## Computed longitudinal speed of sound and formation energy of crystals that contain carbon

We calculated the longitudinal speed of sound and formation energy of 17 crystals that contain carbon. The method was PET-OMat-S, and the program was UPET 0.3.1. The results are in the table.

\begin{tabular}{lrr}
\hline
crystal & longitudinal speed of sound (km/s) & formation energy (eV/atom) \\
\hline
Nb5C2N3 (P-6m2) & 8.3 & -0.8058 \\
TaNbC (P-3m1) & 5.6 & -0.5738 \\
HfV3C4 (C2/m) & 7.7 & -0.5336 \\
Ta5WC6 (C2/m) & 6.2 & -0.4877 \\
TaWCN (P-6) & 6.0 & -0.3949 \\
Ta5W2C7 (R-3m) & 6.1 & -0.3756 \\
Ta2CrC2 (R-3m) & 5.7 & -0.3244 \\
Sc2Co3Ru3C2 (P-4m2) & 6.7 & -0.2909 \\
La3AlC (Pm-3m) & 4.3 & -0.2257 \\
TaSi7C8 (P3m1) & 8.9 & -0.1612 \\
Si4GeC5 (P3m1) & 10.7 & -0.1243 \\
CaP2C (R-3m) & 4.6 & -0.0715 \\
Si6SnC7 (R3m) & 9.9 & -0.0279 \\
Si3Ge4SnC8 (Fmm2) & 8.4 & 0.2139 \\
Si3GeSnC (Cm) & 5.7 & 0.3618 \\
Cr2Cu2C (P4/mmm) & 6.1 & 0.5239 \\
Ge3C (P3m1) & 5.1 & 0.5541 \\
\hline
\end{tabular}

The highest formation energy belonged to Ge3C. It came to 0.5541 eV/atom. The lowest belonged to Nb5C2N3, at -0.8058 eV/atom. In these crystals, the longitudinal speed of sound did not follow the formation energy in any clear way. The mean formation energy was 0.2514 eV/atom for the 4 crystals that contain germanium. It was -0.2884 eV/atom for all other crystals.